The table below lists the elastic constant C13, elastic constant C11 and minimum direct gap of 18 crystals that contain oxygen. All values were calculated with r2SCAN in the unnamed code.

\begin{tabular}{lrrrr}
\hline
crystal & structure & C13 (GPa) & C11 (GPa) & minimum direct gap (eV) \\
\hline
BiVO4 & P4/nbm & 112.70 & 181.50 & 1.7 \\
SiO2 & P3\_121 & 11.89 & 85.69 & 6.9 \\
KNbO3 & R3m & 62.01 & 235.31 & 3.7 \\
Zn2SeO & P-4m2 & 79.20 & 164.16 & 1.0 \\
Li2NbVO6 & R-3 & 94.21 & 301.13 & 1.7 \\
AlGaO3 & R32 & 131.08 & 451.71 & 5.1 \\
ThGeO4 & I4\_1/amd & 120.61 & 294.43 & 4.9 \\
Ca3MgO4 & P4/mmm & 64.02 & 235.18 & 4.4 \\
Sc2AlBiO6 & R3 & 118.48 & 302.24 & 2.9 \\
BeSO4 & I-4 & 29.56 & 88.54 & 8.1 \\
Al2MoO6 & P4\_2/mnm & 141.53 & 321.65 & 1.2 \\
Sr3TaGa3Si2O14 & P321 & 75.92 & 158.53 & 4.8 \\
CaSnO2 & P4mm & 17.44 & 86.63 & 2.2 \\
BaScBO3F2 & P-62c & 35.65 & 126.05 & 5.9 \\
GaPb2SbO6 & P4/mmm & 108.84 & 314.00 & 1.5 \\
ThSiO4 & I4\_1/amd & 126.27 & 315.67 & 5.7 \\
CdO & P4\_2/mnm & 102.48 & 89.21 & 0.2 \\
Lu2Si3N4O3 & P-42\_1m & 85.98 & 327.93 & 3.8 \\
\hline
\end{tabular}

As a rule, crystals with a higher elastic constant C11 also have a higher elastic constant C13, though the rule does not hold in every case. One exception is given by KNbO3 and CdO, with values of elastic constant C11 of 235.31 GPa and 89.21 GPa and values of elastic constant C13 of 62.01 GPa and 102.48 GPa. Here the crystal with the higher elastic constant C11, KNbO3, has the lower elastic constant C13.